### Calculated volume per atom and density of crystals of space group P4/mmm

Using VASP 6.6.1 at the r2SCAN level, the volume per atom and density were computed for 14 crystals of space group P4/mmm, and the table below reports them.

| crystal | volume per atom (Å³) | density (g/cm³) |
|---|---|---|
| Ca2SO | 19.04 | 2.796 |
| Ca2TaBiO6 | 14.96 | 6.285 |
| CsCdI2Br | 39.84 | 4.827 |
| Li6MgZn | 17.93 | 1.520 |
| Ba2YCu3O8 | 12.32 | 6.566 |
| ReW3 | 15.66 | 19.552 |
| MgCoNi2C | 10.69 | 6.604 |
| VRuSi2 | 12.55 | 6.889 |
| ZnCdO2 | 11.69 | 7.450 |
| LaGa5Pt | 19.76 | 8.193 |
| Pt2SiGe | 15.59 | 13.073 |
| TaWSi4 | 13.95 | 9.469 |
| ThScAs2 | 24.72 | 7.168 |
| In2Ru | 21.14 | 8.657 |

Looking at the volume per atom column, CsCdI2Br stands at the top with 39.84 Å³, whereas MgCoNi2C, at 10.69 Å³, has the smallest volume per atom of the table. The values for density and volume per atom appear unrelated in this table. In this workflow the density is obtained as the mean atomic mass over the volume per atom. When the mass is given in u and the volume in Å³, a factor of 1.6605 converts the result to g/cm³.

Whether every crystal listed here can actually be made is not something these calculations reveal, and some are known only as hypothetical structures.